**Net spin moment per atom, density of states near the Fermi level and volume per atom for crystals with the cubic Laves structure**

The net spin moment per atom, density of states near the Fermi level and volume per atom below were calculated for 7 crystals with the cubic Laves structure with PBE, using GPAW.

\begin{tabular}{lrrr}
\hline
crystal & net moment per atom (μB) & DOS within 0.2 eV of the Fermi level (states/eV per atom) & volume per atom (Å³) \\
\hline
TaCo2 & 0.23 & 1.4 & 12.7 \\
ZrMn2 & 0.49 & 1.1 & 14.4 \\
ScCo2 & 0.59 & 1.1 & 13.7 \\
Co2Mo & 0.61 & 1.5 & 12.2 \\
YCo2 & 0.62 & 1.1 & 15.4 \\
LuCo2 & 0.65 & 1.1 & 14.8 \\
YFe2 & 1.05 & 1.1 & 16.0 \\
\hline
\end{tabular}

As volume per atom rises, density of states near the Fermi level mostly falls. The largest volume per atom belongs to YFe2 (16.0 Å³), the smallest to Co2Mo (12.2 Å³).